## Defect formation energy, outward shift of the neighbours and maximum shift of a host atom of point defects in crystals that contain carbon

Below are 12 point defects in crystals that contain carbon. For each, defect formation energy, outward shift of the neighbours and maximum shift of a host atom were calculated with PET-OMat-S, using UPET 0.3.1.

```
crystal      crystal structure                                                                         defect  defect formation energy (eV)  mean outward shift of neighbours (Å)  max. shift of a host atom (Å)
HfTi2Si3C6                P31m                                                   Si vacancy, cell of 35 atoms                           6.8                                 0.344                          0.484
Si5Ge2C3                   R3m                               C-on-Si antisite (site 5 of 5), cell of 30 atoms                           4.2                                -0.213                          0.245
SiC                   wurtzite  C-on-Si antisite, −0.75% biaxial strain in the (0001) plane, cell of 48 atoms                           3.5                                -0.220                          0.225
Nb3CN2                     R32                                                   Nb vacancy, cell of 23 atoms                           4.5                                 0.142                          0.160
Hf2Mo2C3                   R3m                                     Hf vacancy (3-fold site), cell of 27 atoms                           3.7                                -0.076                          0.153
Ca3Zr3Sn2C2              P-4m2                              Sn-on-Zr antisite (site 2 of 2), cell of 30 atoms                           1.8                                 0.020                          0.094
Zr4AlGaC2                P-6m2                                            Al-on-Ga antisite, cell of 32 atoms                           0.3                                 0.007                          0.092
Ti6CN5                    C2/m                             Ti vacancy (next to 2 C and 4 N), cell of 23 atoms                           4.4                                 0.059                          0.079
Ti3CN2                   P-3m1                                     Ti vacancy (next to 6 N), cell of 23 atoms                           4.0                                 0.073                          0.073
MgZrInC                  P-6m2                    Mg-on-In antisite (next to 6 In and 6 Zr), cell of 32 atoms                           0.9                                 0.015                          0.035
ZrHf3CN3                   R3m                              Zr-on-Hf antisite (site 3 of 3), cell of 32 atoms                           0.1                                 0.021                          0.026
Ti2CN                     R-3m    N-on-C antisite, +1.5% biaxial strain in the (0001) plane, cell of 28 atoms                          -1.7                                 0.009                          0.013
```

Where the defect formation energy is higher, the maximum shift of a host atom is mostly larger too. The Ti vacancy in Ti6CN5 and the C-on-Si antisite in SiC break the trend. The defect formation energy is higher for the Ti vacancy in Ti6CN5 (4.4 eV) than for the C-on-Si antisite in SiC (3.5 eV). The maximum shift of a host atom is smaller for the Ti vacancy in Ti6CN5 (0.079 Å) than for the C-on-Si antisite in SiC (0.225 Å). The Si vacancy in HfTi2Si3C6 has the largest maximum shift of a host atom in the table, 0.484 Å. The smallest maximum shift of a host atom belongs to the N-on-C antisite in Ti2CN, with 0.013 Å. The mean maximum shift of a host atom is 0.318 Å for the 3 crystals that contain silicon. It is 0.081 Å for the rest. We consider neutral defects only. The reference for exchanged atoms is the pure elements.